For 14 crystals of four elements, the densities of states near the Fermi level were calculated with LAK using VASP. The results are collected in the following table. All calculations were performed on structures that had been relaxed beforehand with PBEsol. Mean atomic masses are included for reference. They follow from the formula and are not outputs of the calculations.

| crystal | structure | mean atomic mass (u) | DOS within 0.2 eV of the Fermi level (states/eV per atom) |
|---|---|---|---|
| Zr2TiNbN4 | Pmmm | 47.41 | 0.38 |
| WMoSi2C4 | P3m1 | 48.00 | 0.36 |
| CoPdRuSi6 | Imm2 | 48.33 | 0.18 |
| YPd2B2C | I4/mmm | 55.90 | 0.42 |
| LiBTeSe | Pmm2 | 56.08 | 0.09 |
| K2PdPbO4 | I-4m2 | 56.98 | 0.23 |
| ZrHfTiN3 | P3m1 | 59.93 | 0.33 |
| HfTiNO | R3m | 64.09 | 0.41 |
| ZrHf2NbN4 | Cmmm | 74.64 | 0.35 |
| Ta3CrCN3 | Pm | 81.11 | 0.10 |
| La2AlGaSe6 | P4/mmm | 84.84 | 0.19 |
| Ru3Mo3SiGe2 | P-6 | 84.93 | 0.99 |
| HfWCN | P3m1 | 97.09 | 0.34 |
| Sr2TlCdHg4 | R-3m | 161.80 | 0.43 |

In this table, the density of states near the Fermi level shows no clear dependence on the mean atomic mass. No crystal in the table exceeds the density of states near the Fermi level of Ru3Mo3SiGe2, which is 0.99 states/eV per atom, and none falls below that of LiBTeSe, which is 0.09 states/eV per atom.